### Point defects in crystals that contain vanadium: change in volume per atom and maximum atomic spin moment

The table lists the change in volume per atom and maximum atomic spin moment of 11 point defects in crystals that contain vanadium. All values were calculated with PBEsol in Quantum ESPRESSO.

| crystal | crystal structure | defect | change in volume (%) | max. spin moment of an atom (μB) |
|---|---|---|---|---|
| TiVFe2 | P4/mmm | 25% Sc, +1% biaxial strain in the (001) plane | 1.2 | 0.450 |
| LaVO4 | I4_1/amd | 4.17% N | 0.5 | 0.496 |
| Ta3VO10 | Amm2 | 10% N | 4.0 | 0.518 |
| TiVO4 | P-42_1m | Bi-doped, cell of 24 atoms | 7.5 | 0.616 |
| VO2 | P4_2/mnm | N-doped, cell of 24 atoms | 0.1 | 0.735 |
| NbV3O8 | Pmm2 | 6.25% N | −0.9 | 0.818 |
| LiVO2 | P4/mmm | Pd-doped, cell of 32 atoms | 3.9 | 1.161 |
| TiVBe4 | F-43m | 25% Zr | 2.7 | 1.339 |
| VPt3 | Cu3Au type | 25% Ti | 0.7 | 1.369 |
| VO | rock salt | Mo-doped, cell of 32 atoms | 1.1 | 1.633 |
| TiVAl2O6 | R-3 | Hf-doped, cell of 40 atoms | 2.1 | 1.815 |

No clear link between change in volume per atom and maximum atomic spin moment appears here.